The table below lists 13 crystals that contain cobalt with their Young's modulus and density, all calculated with SevenNet-0 in SevenNet.

```
crystal,Young's modulus (GPa),density (g/cm³)
TaAlCoIr (P4mm),122,13.9
Ta4CoNi (P4/mmm),58,13.5
TaCo6Mo (P4/mmm),183,11.0
MnCo9PdPt (P3m1),137,10.5
Co2Rh (CdI2 type),185,10.2
Fe2CoNi (Cm),113,8.6
Fe2CoNi (R-3m),137,8.4
CoNi2PtSi4 (P2_1/m),128,7.8
MnCo3B4 (Pm),248,7.3
Ti3Co2Mo (Fmm2),77,6.8
CoSiGe (half-Heusler),51,6.4
Mn3Al6CoCu2 (P4/mmm),138,5.5
Mg3CoSi2O8 (Pmc2_1),141,3.5
```

For the density, the two extremes are TaAlCoIr, at 13.9 g/cm³, and Mg3CoSi2O8, at 3.5 g/cm³. Knowing the density of a crystal here tells us little about its Young's modulus. The mean density is 12.8 g/cm³ among the 3 crystals that contain tantalum and 7.5 g/cm³ among the rest.